## Table of elastic constant C13, elastic constant C33 and density for crystals of space group P4/mmm

The table below lists 14 crystals of space group P4/mmm with their elastic constant C13, elastic constant C33 and density, all calculated with SevenNet-0 in SevenNet.

| crystal | C13 (GPa) | C33 (GPa) | density (g/cm³) |
|---|---|---|---|
| Zr2SeN | 134.6 | 332.1 | 7.005 |
| LaYAl2O6 | 125.3 | 328.7 | 5.874 |
| NiPt2Ru | 207.0 | 287.4 | 16.293 |
| TiTaW2 | 182.5 | 267.8 | 14.995 |
| CdCo2Si | 123.8 | 245.3 | 8.256 |
| Sr2ScBiO6 | 52.0 | 236.6 | 5.921 |
| TaCo2Ag | 165.6 | 228.6 | 12.168 |
| Ba2NbSnO6 | 64.2 | 228.5 | 6.537 |
| Al2FeRu | 121.6 | 219.9 | 6.812 |
| Fe2CoPd | 126.6 | 144.3 | 9.023 |
| TiSnSO2 | 42.0 | 129.2 | 5.116 |
| Sr6TeCN2 | 17.1 | 89.0 | 4.341 |
| CaCuS2 | 14.8 | 68.0 | 3.455 |
| SrCa6Ge | 14.6 | 29.9 | 2.241 |

Among these crystals, NiPt2Ru has the highest density, at 16.293 g/cm³, and SrCa6Ge the lowest density, at 2.241 g/cm³. There is a general tendency for the density to be higher in crystals whose elastic constant C13 is higher. Compare LaYAl2O6 with Ba2NbSnO6. Although the elastic constant C13 of LaYAl2O6 (125.3 GPa) is higher than that of Ba2NbSnO6 (64.2 GPa), the density of LaYAl2O6 (5.874 g/cm³) is lower than that of Ba2NbSnO6 (6.537 g/cm³). Averaged over the 3 crystals that contain strontium, the density is 4.168 g/cm³, compared with 8.685 g/cm³ for the remaining crystals.